Calculated ionisation energy and minimum direct gap for films that contain oxygen

Below are ionisation energy and minimum direct gap of 14 films that contain oxygen. We calculated them with VASP at the PBE+D4 level. The geometries come from an earlier relaxation with PBEsol.

| crystal | crystal structure | film | ionisation energy (eV) | minimum direct gap (eV) |
|---|---|---|---|---|
| Al2O3(001) | C2/m | 10.9 Å | 6.57 | 2.825 |
| CaSO4(110) | F-43m | 12.0 Å | 7.31 | 4.792 |
| Au2O3(010) | Fdd2 | 12.8 Å | 6.50 | 0.295 |
| Bi2TeO2(101) | I4/mmm | 11.4 Å | 3.89 | 0.746 |
| Si2N2O(110) | Cmc2_1 | 18.8 Å | 6.70 | 3.943 |
| CO2(001) | P4_12_12 | 7.0 Å | 9.12 | 5.544 |
| Ga2O3(0001) | R-3c | 9.0 Å | 6.93 | 2.962 |
| SiO2(0001) | P3_221 | 9.1 Å | 8.36 | 3.796 |
| Bi2SeO2(101) | I4/mmm | 11.1 Å | 4.54 | 1.499 |
| MgZnO2(110) | P4/mmm | 4.2 Å | 4.53 | 2.641 |
| K3Ca3Se2C3O7F3(11-20) | – | 8 Å, Se at the surface | 5.05 | 2.797 |
| Na2LiN3O6(010) | Imm2 | 15.4 Å | 5.03 | 2.314 |
| Bi2O3(010) | P2_1/c | 16.2 Å | 5.00 | 2.353 |
| GaInO3(0001) | R-3 | 4.7 Å | 5.26 | 1.416 |

CO2(001) has the largest minimum direct gap here (5.544 eV). Au2O3(010) has the smallest (0.295 eV). The ionisation energy tends to follow the minimum direct gap. Higher values of one mostly come with higher values of the other.

MgZnO2(110) breaks the pattern when set beside Au2O3(010). Its minimum direct gap is larger (2.641 eV against 0.295 eV). Its ionisation energy, however, is lower (4.53 eV against 6.50 eV). The 3 crystals that contain bismuth have a mean minimum direct gap of 1.533 eV. The others average 3.030 eV.